# Calculated effective electron mass, effective hole mass and minimum direct gap of crystals of space group P3m1

In GPAW, with PBEsol+D3(BJ), the effective electron mass, effective hole mass and minimum direct gap were calculated for 10 crystals of space group P3m1, and the table reports the results. Structures used here come from an earlier relaxation with PBE+D3(BJ).

| crystal | electron mass (mₑ) | hole mass (mₑ) | minimum direct gap (eV) |
|---|---|---|---|
| Ga4TeSe2S | 0.11 | 0.269 | 0.507 |
| Ga3InS4 | 0.17 | 0.340 | 1.139 |
| Ga6In2Se5S3 | 0.12 | 0.231 | 0.674 |
| Al4TeSe2S | 0.44 | 0.305 | 1.243 |
| Li4I3Cl | 0.38 | 1.075 | 4.232 |
| Sn4SeS7 | 0.33 | 0.559 | 1.038 |
| Sn2SeS3 | 0.32 | 0.591 | 1.006 |
| GaIn3Se2S2 | 0.09 | 0.167 | 0.482 |
| Sn4Se3S5 | 0.31 | 0.509 | 0.872 |
| Sn3SeS5 | 0.35 | 0.545 | 1.118 |

At 4.232 eV, the minimum direct gap of Li4I3Cl is the largest in the set. That of GaIn3Se2S2, 0.482 eV, is the smallest. Taken over the whole table, a larger effective electron mass is mostly found together with a larger minimum direct gap. An exception is Ga3InS4 against Sn4SeS7: Ga3InS4 has the larger minimum direct gap of the two (1.139 eV against 1.038 eV), yet its effective electron mass of 0.17 mₑ is smaller than that of Sn4SeS7 (0.33 mₑ). Ga3InS4 and Sn3SeS5 have nearly the same minimum direct gap (1.139 eV and 1.118 eV) but clearly different effective electron masses: 0.17 mₑ and 0.35 mₑ.